**Calculated band gaps for crystals of space group P4/mmm**

We calculated the band gaps of 13 crystals of space group P4/mmm with r2SCAN+rVV10, using VASP. The results are shown in the table below. The crystal structures used here were relaxed beforehand with a different method, PBE. The column with the mean atomic mass is different from the others, because it depends only on the formula and not on any calculation.

| crystal | band gap (eV) | mean atomic mass (u) |
|---|---|---|
| GdY2SbC | 0.0 | 94 |
| MnNi | 0.0 | 57 |
| Ba2RuSnO6 | 0.0 | 59 |
| Sr2NbSbO6 | 0.0 | 49 |
| Sr2NbBiO6 | 0.0 | 57 |
| NaYBiI | 0.0 | 112 |
| YScN2 | 0.4 | 40 |
| LiCuCl2 | 0.9 | 35 |
| BaSrTi2O6 | 2.1 | 42 |
| NaLaTi2O6 | 2.4 | 35 |
| SrHf2SnO6 | 3.3 | 66 |
| BaSrZr2O6 | 3.7 | 50 |
| BaSrHf2O6 | 4.2 | 68 |

The band gap and the mean atomic mass show no clear connection in these results. Taking the mean band gap over the 4 crystals that contain barium gives 2.5 eV. For the remaining crystals, the mean is 0.8 eV.